What follows is a table of band gaps for 8 crystals that contain bismuth, computed with PBE in CP2K. Before these runs, all structures were relaxed with rev-vdW-DF2. Unlike the other columns, the mean atomic mass follows from the formula alone.

| crystal | structure | band gap (eV) | mean atomic mass (u) |
|---|---|---|---|
| AlBiO3 | P4mm | 1.84 | 56.8 |
| NbPb2BiO6 | Pmm2 | 1.35 | 81.2 |
| BiSbS3 | P3m1 | 0.61 | 85.4 |
| Ge2BiSbSe5 | P3m1 | 0.17 | 96.8 |
| FeRuBi2O6 | Pmm2 | 0.00 | 67.1 |
| NbBiCl | P3m1 | 0.00 | 112.4 |
| ScInBiI | P-6m2 | 0.00 | 123.9 |
| Bi4Se3 | R-3m | 0.00 | 153.3 |

Mean band gap: 1.06 eV for the 3 crystals that contain oxygen, 0.16 eV for all the others. By and large, the mean atomic mass is lower for crystals whose band gap is larger. An exception shows up with Ge2BiSbSe5, whose band gap of 0.17 eV is larger than that of FeRuBi2O6 (0.00 eV). Its mean atomic mass, 96.8 u, is nonetheless higher than the 67.1 u of FeRuBi2O6. Band gaps calculated with PBE are usually smaller than measured ones.